Here we collect 18 crystals of space group Pm that contain boron. For each one the table gives the Young's modulus and volume per atom, calculated with MACE-MPA-0 using MACE.

```
crystal,Young's modulus (GPa),volume per atom (Å³)
AlGa2BSb4,68.2,26.755
Ga2B2Sb3As,86.4,22.350
AlGa2BAs4,86.9,21.223
AlB3Sb2As2,95.3,18.527
Ga2B2SbAsN2,98.0,14.280
GaInB2N4,140.5,10.927
Fe2NiPtB4,183.1,8.711
Al2B2PN3,184.0,9.982
Co2NiPtB4,190.1,8.665
MnFe2PtB4,224.7,8.630
Fe2NiPdB4,248.9,8.506
FeCoNi2B4,293.5,7.859
Co4W4B2AsP,328.0,11.383
Fe5CoNi2B8,329.1,7.820
MnFe2NiB4,332.6,7.846
MnFe3B4,391.1,7.801
Ti3NbB4,401.9,10.812
VCrB7C,493.7,7.513
```

The volume per atom ranges from 7.513 Å³ for VCrB7C up to 26.755 Å³ for AlGa2BSb4. If you compare pairs of crystals, the one with the larger volume per atom mostly has the lower Young's modulus. An example that breaks the pattern: Ti3NbB4 (volume per atom 10.812 Å³, Young's modulus 401.9 GPa) and Fe2NiPdB4 (volume per atom 8.506 Å³, Young's modulus 248.9 GPa). Although the volume per atom of Ti3NbB4 is larger, its Young's modulus is higher. A further counterexample: Co4W4B2AsP has a larger volume per atom than Fe2NiPtB4 (11.383 Å³ and 8.711 Å³), yet the Young's modulus of Co4W4B2AsP is higher, at 328.0 GPa against 183.1 GPa for Fe2NiPtB4. Taking only the 4 crystals that contain antimony, the mean volume per atom comes to 20.478 Å³. The rest of the table gives 9.834 Å³.